## Calculated band gap and surface energy of films that contain antimony

This table gathers calculated values of the band gap and surface energy for 13 films that contain antimony. All of them come from PBE calculations run in VASP 6.6.1.

```
crystal            crystal structure    film  band gap (eV)  surface energy (J/m²)
Sn5Sb(010)                        Cm   6.0 Å           0.00                    0.2
Ga4InSb5(11-20)                  R3m   4.5 Å           0.96                    0.3
AlInSbAs(11-20)                  R3m   8.7 Å           0.91                    0.3
Ga3SbAs2(100)                  I-4m2   8.4 Å           0.63                    0.5
Al2GaSb2As(11-20)               P3m1   8.6 Å           0.84                    0.5
GaAlSb2(11-20)                   R3m  11.0 Å           0.59                    0.5
Al4GaSb4As(010)                   Cm   8.7 Å           0.84                    0.5
Na2La2Sb2O(100)                 Imm2   7.0 Å           0.00                    0.6
Al3SbAsP(010)                   Imm2   6.2 Å           0.00                    0.7
NiSb2(010)                      Pnnm  12.7 Å           0.00                    0.8
Al2Ni3Sb2(010)                    Cm   9.8 Å           0.00                    1.1
Ru2Sb2TeS(001)                  P2_1  18.0 Å           0.00                    1.4
RuSb2(100)                      Pnnm   9.0 Å           0.00                    1.6
```

Of the crystals in the table, RuSb2(100) has the highest surface energy, at 1.6 J/m², and Sn5Sb(010) the lowest surface energy, at 0.2 J/m². In general, a larger band gap goes along with a lower surface energy in these crystals, with some exceptions.

Not every pair fits the tendency. The band gap of Ga3SbAs2(100) (0.63 eV) is larger than that of Sn5Sb(010) (0.00 eV), but the surface energy of Ga3SbAs2(100), 0.5 J/m², is higher than the 0.2 J/m² found for Sn5Sb(010). The 5 crystals that contain gallium have a mean surface energy of 0.5 J/m², while the remaining crystals average 0.8 J/m².